Crystals that contain iodine, minimum direct gap, volume per atom and effective electron mass

Calculated values of the minimum direct gap, volume per atom and effective electron mass follow for 11 crystals that contain iodine. The method is PBE+D3(BJ), and the program is VASP. Unlike the other columns, the mean atomic mass is fixed by the chemical formula.

| crystal | structure | minimum direct gap (eV) | volume per atom (Å³) | mean atomic mass (u) | electron mass (mₑ) |
|---|---|---|---|---|---|
| LiInPI | R3m | 0.987 | 24.1 | 69.91 | 0.401 |
| Be4I5Br3 | P1 | 4.380 | 31.1 | 75.86 | 0.899 |
| LiAuICl | Pmm2 | 1.304 | 26.1 | 91.56 | 0.285 |
| NaAuICl | Pmm2 | 1.282 | 26.5 | 95.58 | 0.237 |
| MgZnI4 | P2/m | 2.380 | 32.4 | 99.55 | 0.554 |
| Sb2SeSI2 | Pmn2_1 | 1.506 | 29.8 | 101.39 | 0.329 |
| Cd2Hg2I5Cl3 | Pmm2 | 1.200 | 35.3 | 113.90 | 0.256 |
| CdGeI4 | Pm | 2.200 | 35.4 | 115.44 | 0.627 |
| SbTeI | P2_1/c | 0.844 | 36.3 | 125.42 | 0.184 |
| Hg2PbI6 | R3m | 1.379 | 37.6 | 152.20 | 0.475 |
| PbI2 | CdI2 type | 2.183 | 41.8 | 153.67 | 0.320 |

The largest minimum direct gap belongs to Be4I5Br3 (4.380 eV), the smallest minimum direct gap to SbTeI (0.844 eV). In most cases, a crystal whose effective electron mass is larger also has a larger minimum direct gap. An exception: LiInPI, with a larger effective electron mass than LiAuICl (0.401 mₑ against 0.285 mₑ), has a minimum direct gap of 0.987 eV, which is smaller than the 1.304 eV of LiAuICl. Hg2PbI6 and PbI2 deviate too: the larger effective electron mass belongs to Hg2PbI6 (0.475 mₑ, against 0.320 mₑ for PbI2), but so does the smaller minimum direct gap (1.379 eV, against 2.183 eV).